## Bulk modulus, lattice parameter a and electronic permittivity across a set of crystals of space group Fm-3m that contain oxygen

Below are the bulk modulus, lattice parameter a and electronic permittivity of 11 crystals of space group Fm-3m that contain oxygen. All values come from calculations with PBEsol in VASP 6.6.1.

| crystal | bulk modulus (GPa) | a (Å) | electronic relative permittivity |
|---|---|---|---|
| ZrTiPb2O6 | 180.08 | 8.056 | 7.6 |
| Sr2TiPbO6 | 152.68 | 8.115 | 5.6 |
| Ba2BiAsO6 | 139.75 | 8.314 | 5.9 |
| Sr2ZrPbO6 | 145.67 | 8.351 | 4.8 |
| Sr6HfO8 | 94.00 | 10.078 | 3.7 |
| NaLiTa2O6 | 208.68 | 7.881 | 5.3 |
| K2NbSbO6 | 179.10 | 7.958 | 4.8 |
| TaAlPb2O6 | 188.45 | 7.830 | 6.6 |
| SrTi2SnO6 | 187.89 | 7.798 | 7.9 |
| Sr2ScTaO6 | 166.55 | 8.078 | 4.7 |
| Sr2ZrSnO6 | 162.22 | 8.193 | 4.3 |

Among these crystals, Sr6HfO8 has the largest lattice parameter a, at 10.078 Å, while SrTi2SnO6 has the smallest, at 7.798 Å. The lattice parameter a and the bulk modulus tend to move in opposite directions: crystals with a larger lattice parameter a mostly show a lower bulk modulus. Compare NaLiTa2O6 and SrTi2SnO6. Although the lattice parameter a of NaLiTa2O6 is larger (7.881 Å against 7.798 Å), its bulk modulus (208.68 GPa) is higher than the 187.89 GPa of SrTi2SnO6.